### Mean nearest-neighbour distance and lattice parameter c for a set of crystals of space group R-3: calculated values

Calculations with revTPSS in VASP were carried out for 13 crystals of space group R-3. The table gives the resulting mean nearest-neighbour distance and lattice parameter c. Mean atomic masses are included for reference. They follow from the formula and are not outputs of the calculations.

\begin{tabular}{lrrr}
\hline
crystal & mean atomic mass (u) & mean nearest-neighbour distance (Å) & c (Å) \\
\hline
Ba2TaBiO6 & 76.1 & 2.1900 & 14.76 \\
LiBiO3 & 52.8 & 2.1074 & 14.53 \\
LiTaO3 & 47.2 & 1.9614 & 14.30 \\
Li2TaSbO6 & 41.3 & 1.9724 & 13.71 \\
LaScB2S6 & 39.8 & 2.0064 & 20.22 \\
LiPtF6 & 39.5 & 1.9326 & 13.63 \\
Li2TaNbO6 & 38.4 & 1.9937 & 13.86 \\
ScInB2S6 & 37.4 & 1.9741 & 18.68 \\
Li2TaAsO6 & 36.6 & 1.8851 & 13.33 \\
YScB2S6 & 34.8 & 1.9910 & 19.34 \\
Li2TaVO6 & 34.2 & 1.9167 & 13.57 \\
LiNbO3 & 29.6 & 1.9535 & 14.32 \\
AlGaF6 & 26.3 & 1.8275 & 12.88 \\
\hline
\end{tabular}

Of the crystals in the table, LaScB2S6 has the largest lattice parameter c at 20.22 Å, and AlGaF6 the smallest at 12.88 Å. In general, the lattice parameter c is larger where the mean nearest-neighbour distance is larger, with some exceptions. One departure from the trend concerns LiBiO3 and YScB2S6. With a mean nearest-neighbour distance of 2.1074 Å, LiBiO3 lies above YScB2S6 at 1.9910 Å, but its lattice parameter c, 14.53 Å, is smaller than that of YScB2S6, 19.34 Å.